### Calculated maximum shift of a host atom, maximum atomic spin moment and gap between filled and empty levels of point defects in crystals that contain indium

Calculations with PBEsol in VASP provided the maximum shift of a host atom, maximum atomic spin moment and gap between filled and empty levels of the 6 point defects in crystals that contain indium in the table.

```
crystal     crystal structure                                      defect  max. shift of a host atom (Å)  max. spin moment of an atom (μB)  gap between filled and empty levels (eV)
YSc3InN5                   Cm  Sc vacancy (site 1 of 3), cell of 29 atoms                          0.243                             0.110                                      0.00
ScInSi2O7                  C2           In interstitial, cell of 34 atoms                          0.722                             0.168                                      0.16
ScAlIn2O6                  R3  In vacancy (site 1 of 2), cell of 39 atoms                          0.374                             0.422                                      0.00
YAl2InN4                P-42m                 Y vacancy, cell of 31 atoms                          0.146                             0.427                                      0.24
Al2GaIn3N6               P31m                In vacancy, cell of 35 atoms                          0.229                             0.455                                      0.00
ScInCu2O4                R-3m         Cu-on-Sc antisite, cell of 32 atoms                          0.053                             0.710                                      0.14
```

In this set of crystals, the maximum shift of a host atom does not follow the gap between filled and empty levels in any clear way.